Table of mean nearest-neighbour distance, work function and surface energy for films that contain carbon

With r2SCAN in the unnamed plane-wave code, we calculate the mean nearest-neighbour distance, work function and surface energy of 15 films that contain carbon and list them below.

| crystal | crystal structure | film | mean nearest-neighbour distance (Å) | work function (eV) | surface energy (J/m²) |
|---|---|---|---|---|---|
| Nb2SbC(11-20) | P6_3/mmc | 5.0 Å | 2.3020 | 4.1 | 1.842 |
| Ge2Sn3C(11-20) | P3m1 | 6.1 Å | 2.3752 | 4.6 | 0.472 |
| HfTi2CN2(010) | Imm2 | 8.7 Å | 2.0873 | 2.9 | 1.566 |
| CdCN2(10-10) | R-3m | 5.1 Å | 1.4493 | 4.7 | 1.064 |
| HfTaNbC3(010) | Imm2 | 6.7 Å | 2.1885 | 3.3 | 1.650 |
| ZrTa3C4(010) | P2_1/m | 8.0 Å | 2.1448 | 3.6 | 3.482 |
| LuC2(100) | I4/mmm | 5.3 Å | 1.6623 | 3.3 | 1.450 |
| Nb2AlC(10-10) | P6_3/mmc | 13.4 Å | 2.3182 | 4.1 | 2.976 |
| TiTaAlC(11-20) | P6_3mc | 7.7 Å | 2.2478 | 3.4 | 2.865 |
| TiWC2(11-20) | P-6m2 | 3.6 Å | 2.0292 | 4.2 | 2.205 |
| LaC2(110) | I4/mmm | 11.2 Å | 1.7406 | 2.2 | 0.667 |
| Nb3VC2(11-20) | P3m1 | 6.2 Å | 2.0621 | 3.3 | 3.207 |
| ZrNb3C4(11-20) | R-3m | 4.8 Å | 2.1791 | 3.7 | 3.402 |
| MoSiC2(11-20) | P3m1 | 7.8 Å | 1.8885 | 4.6 | 2.038 |
| Nb4C3(11-20) | R-3m | 6.2 Å | 2.0849 | 3.6 | 3.258 |

ZrTa3C4(010) has the highest surface energy in the table, 3.482 J/m², and Ge2Sn3C(11-20) has the lowest surface energy, 0.472 J/m². In this table, the surface energy and the mean nearest-neighbour distance show no clear relation. The 6 crystals that contain niobium have a mean surface energy of 2.723 J/m², while the others average 1.757 J/m².